### Computed formation energy, maximum zone-centre phonon frequency without LO shift and lattice parameter a of crystals of space group F-43m that contain oxygen

The following 9 crystals of space group F-43m that contain oxygen were calculated with SevenNet-0+D3(BJ) in SevenNet. The table gives their formation energy, maximum zone-centre phonon frequency without LO shift and lattice parameter a.

| crystal | formation energy (eV/atom) | max. phonon at Γ, no LO shift (cm⁻¹) | a (Å) |
|---|---|---|---|
| SiCO4 | -1.7375 | 1289.0 | 6.89 |
| Zn4SiSnO8 | -1.7391 | 752.1 | 8.47 |
| TaCdSbO6 | -1.8261 | 951.5 | 7.86 |
| TaPbSbO6 | -1.9464 | 882.0 | 7.94 |
| MgGa4CdO8 | -1.9770 | 740.7 | 8.56 |
| SnSiO4 | -2.0250 | 1055.6 | 8.17 |
| SrTaSbO6 | -2.4487 | 911.0 | 7.91 |
| Mg4SiSnO8 | -2.6093 | 770.8 | 8.37 |
| TiSiO4 | -2.8975 | 1069.8 | 7.93 |

SiCO4 shows the highest maximum zone-centre phonon frequency without LO shift in the table (1289.0 cm⁻¹). The lowest maximum zone-centre phonon frequency without LO shift belongs to MgGa4CdO8 (740.7 cm⁻¹). Crystals with a larger lattice parameter a tend to have a lower maximum zone-centre phonon frequency without LO shift, though not without exception. One exception is SnSiO4 compared with SrTaSbO6. Its lattice parameter a of 8.17 Å exceeds the 7.91 Å of SrTaSbO6, while its maximum zone-centre phonon frequency without LO shift of 1055.6 cm⁻¹ is higher than the 911.0 cm⁻¹ of SrTaSbO6.